Values of density, volume per atom and formation energy for a set of crystals that contain phosphorus

For 8 crystals that contain phosphorus, I calculated the density, volume per atom and formation energy with PBEsol in VASP, and the results are in the table below. Keep in mind that the mean atomic mass comes from the formula, not from the calculations.

```
crystal             density (g/cm³)  volume per atom (Å³)  mean atomic mass (u)  formation energy (eV/atom)
CoIrAsP (Pmm2)                10.56                 14.04                  89.3                      -0.290
Tl2Pt4P3I3 (P3m1)             10.03                 22.94                 138.6                      -0.273
TaNb7P8 (Fmm2)                 7.20                 15.56                  67.4                      -1.083
BaCaPd4P4 (I4/mmm)             6.87                 17.58                  72.7                      -0.828
TiCrPC (Pm)                    5.28                 11.23                  35.7                      -0.587
Ga5InSbAs2P3 (Pm)              4.96                 23.10                  69.0                      -0.266
TaVP2O10 (Cm)                  4.39                 12.26                  32.4                      -2.413
Mg2MoP2F (P-6m2)               3.71                 16.81                  37.6                      -1.036
```

There is a tendency for a higher mean atomic mass to come with a higher formation energy. Compare CoIrAsP with Ga5InSbAs2P3. The mean atomic mass of CoIrAsP is higher (89.3 u against 69.0 u), and still its formation energy of -0.290 eV/atom is lower than that of Ga5InSbAs2P3, which is -0.266 eV/atom.